The table below lists the density and volume per atom of 11 crystals that contain iodine, calculated with PBE in VASP. The mean atomic mass needs no calculation, since the formula alone fixes it. Volumes calculated with PBE tend to be a little larger than measured ones, which makes the densities a little too low.

```
crystal           density (g/cm³)  volume per atom (Å³)  mean atomic mass (u)
Al3Si2I (P321)              2.088                 34.99                 44.00
BaHgI4 (P-6)                3.147                 74.35                140.92
CdI (CsCl type)             6.340                 31.34                119.66
OsI3 (ReO3 type)            5.475                 43.29                142.73
KPd2Se2I (P-3m1)            6.131                 24.23                 89.46
BaNbI6 (Fm-3m)              3.439                 59.86                123.95
CaYI3 (P6_3/mmc)            3.913                 43.26                101.94
Ga3I2 (R-3c)                3.489                 44.07                 92.59
GeI (CsCl type)             6.133                 27.01                 99.77
B2SbI3 (P-4m2)              4.624                 31.37                 87.35
AgI2 (P6/mmm)               5.547                 36.09                120.56
```

As a rule, the density goes down as the volume per atom goes up, though not in every case. It does not hold for OsI3 and Al3Si2I. Here the crystal with the larger volume per atom, OsI3 (43.29 Å³ against 34.99 Å³), is also the one whose density is higher (5.475 g/cm³ against 2.088 g/cm³).

OsI3 is the denser of the two even though it has the larger volume per atom. The reason is that its atoms are heavier on average: 142.73 u against 44.00 u for Al3Si2I. Since density is mean atomic mass over volume per atom, the heavier atoms more than make up for the extra room. The same break in the trend shows up for CdI and KPd2Se2I. Although CdI has the larger volume per atom of the two (31.34 Å³ versus 24.23 Å³), its density (6.340 g/cm³) is higher than that of KPd2Se2I (6.131 g/cm³). Compared with KPd2Se2I, CdI has more volume per atom, yet it is denser. That is because its atoms weigh more on average, 119.66 u against 89.46 u. Density is mean atomic mass over volume per atom, and here the mass term wins. The volume per atom ranges from 24.23 Å³ for KPd2Se2I up to 74.35 Å³ for BaHgI4. Although the volume per atom is almost the same for CdI and B2SbI3, at 31.34 Å³ and 31.37 Å³, the density differs clearly: 6.340 g/cm³ against 4.624 g/cm³.